# Crystals of three elements, calculated density and volume per atom

Calculations with r2SCAN+SOC in the unnamed plane-wave code gave the density and volume per atom shown here. The set covers 14 crystals of three elements. Mean atomic mass is a property of the formula, not an output of the calculations.

| crystal | structure | mean atomic mass (u) | density (g/cm³) | volume per atom (Å³) |
|---|---|---|---|---|
| VCu3O4 | I-42m | 38.2 | 5.53 | 11.47 |
| Ti7NbC4 | R3m | 39.7 | 4.89 | 13.46 |
| NbVN2 | Pmm2 | 43.0 | 7.33 | 9.73 |
| WSnO5 | Pmc2_1 | 54.6 | 5.76 | 15.76 |
| AlBiO3 | cubic perovskite | 56.8 | 8.87 | 10.64 |
| BaSnO3 | cubic perovskite | 60.8 | 7.16 | 14.10 |
| ScZn2Ru | Heusler | 69.2 | 7.60 | 15.11 |
| VMoGe4 | Cmmm | 72.9 | 8.19 | 14.78 |
| Zr3WSi2 | Fmm2 | 85.6 | 8.01 | 17.76 |
| In2Ni3Sn | P6/mmm | 87.4 | 8.55 | 16.97 |
| HfTa3C4 | Pmmm | 96.2 | 14.03 | 11.38 |
| HfMoSi | Fmmm | 100.8 | 10.40 | 16.10 |
| BaCuSn3 | I4mm | 111.4 | 6.88 | 26.89 |
| La3Sb2S | P-3m1 | 115.4 | 6.01 | 31.87 |

The volume per atom spans from 9.73 Å³ for NbVN2 to 31.87 Å³ for La3Sb2S. A higher mean atomic mass usually goes with a larger volume per atom in this table. HfTa3C4 goes against this. Its mean atomic mass is higher than that of WSnO5 (96.2 u against 54.6 u). Yet its volume per atom is smaller (11.38 Å³ against 15.76 Å³).